### Calculated distance to the site's neighbours and substitution energy of point defects in crystals that contain gallium

Here we summarize PET-OMat-S+D3(BJ) calculations in UPET of the distance to the site's neighbours and substitution energy for 7 point defects in crystals that contain gallium.

```
crystal    crystal structure                      defect  mean distance to neighbours (Å)  substitution energy (eV)
GaIn3Se4                P3m1  Cl-doped, cell of 32 atoms                             2.72                    -0.291
GaIn3Se3S               P3m1  Hg-doped, cell of 32 atoms                             2.71                     1.034
ZnGa2S4                  I-4  Co-doped, cell of 35 atoms                             2.24                     2.093
Al2GaInO6                 R3  Cd-doped, cell of 40 atoms                             2.30                     2.279
Ga2S3                   P6_1  Sb-doped, cell of 30 atoms                             2.61                     2.343
AlGaCu2S4                I-4  Hg-doped, cell of 32 atoms                             2.50                     2.655
GaN              zinc blende  Ag-doped, cell of 32 atoms                             2.17                     5.640
```

- In general, crystals with a higher substitution energy have a smaller distance to the site's neighbours, although the relation is only approximate.
- Compare Sb-doped Ga2S3 and Co-doped ZnGa2S4. The substitution energy is higher for Sb-doped Ga2S3 (2.343 eV against 2.093 eV), but the distance to the site's neighbours of Sb-doped Ga2S3 is larger (2.61 Å against 2.24 Å), contrary to the trend.
- Averaged over the 3 crystals that contain indium, the distance to the site's neighbours is 2.58 Å. For the rest of the table it is 2.38 Å.

These are neutral defects, and the energies assume that atoms are exchanged with the pure elements.